# Minimum optical phonon frequency, maximum zone-centre phonon frequency without LO shift and mean nearest-neighbour distance for a set of crystals of space group P-3m1 that contain molybdenum

The table below lists the minimum optical phonon frequency, maximum zone-centre phonon frequency without LO shift and mean nearest-neighbour distance of 10 crystals of space group P-3m1 that contain molybdenum, as calculated with MACE-MPA-0 in MACE 0.3.16.

| crystal | min. optical phonon at Γ (cm⁻¹) | max. phonon at Γ, no LO shift (cm⁻¹) | mean nearest-neighbour distance (Å) |
|---|---|---|---|
| Ti3Al2Mo | 131 | 335 | 2.701 |
| CuMo2 | -55 | 216 | 2.696 |
| Rh3Mo2 | -58 | 227 | 2.684 |
| RuMo2Si6 | 88 | 378 | 2.428 |
| CoMoP2 | 162 | 360 | 2.291 |
| ZrMo2N3 | -62 | 518 | 2.186 |
| WMoN2 | 131 | 632 | 2.175 |
| HfMo2CN2 | 62 | 475 | 2.174 |
| RuMoN2 | -184 | 473 | 2.160 |
| CrMo2N3 | 84 | 622 | 2.116 |

The highest minimum optical phonon frequency in the table belongs to CoMoP2 (162 cm⁻¹), the lowest to RuMoN2 (-184 cm⁻¹). Within this table, the mean nearest-neighbour distance and the minimum optical phonon frequency show no clear relation to each other. A similar mean nearest-neighbour distance does not imply a similar minimum optical phonon frequency: WMoN2 and RuMoN2, at 2.175 Å and 2.160 Å, have minimum optical phonon frequency values of 131 cm⁻¹ and -184 cm⁻¹. In the table below, a negative frequency denotes an imaginary mode. Its presence indicates that the structure is not stable in this form.